### Sheets that contain tellurium and their band gap, effective electron mass and effective hole mass

We worked through 6 sheets that contain tellurium in VASP 6.6.1, computing the band gap, effective electron mass and effective hole mass of each with r2SCAN+D3(BJ), and the results went into the table below. All the crystal structures had been relaxed beforehand with PBE+D3(BJ), and those were the structures the calculations used.

| crystal | form | band gap (eV) | electron mass (mₑ) | hole mass (mₑ) |
|---|---|---|---|---|
| Bi2Te3 | 3 layers | 0.65 | 0.10 | 0.196 |
| Bi2Sb4Te3Se6 | 2 layers | 0.75 | 0.11 | 2.093 |
| BiTeCl | 3 layers | 0.48 | 0.19 | 1.573 |
| AlGaIn2Te2Se2 | 2 layers | 1.14 | 0.23 | 1.696 |
| InTe | 3 layers | 1.01 | 0.31 | 0.915 |
| As2Te3 | 4 layers | 0.48 | 0.91 | 0.455 |

As2Te3 stood out with the largest effective electron mass of the set, 0.91 mₑ, and Bi2Te3 with the smallest effective electron mass, 0.10 mₑ. Here effective electron mass did not follow effective hole mass in either direction in any clear way. Averaged over the 3 crystals that contain bismuth, the effective electron mass came to 0.13 mₑ, and over the rest to 0.48 mₑ.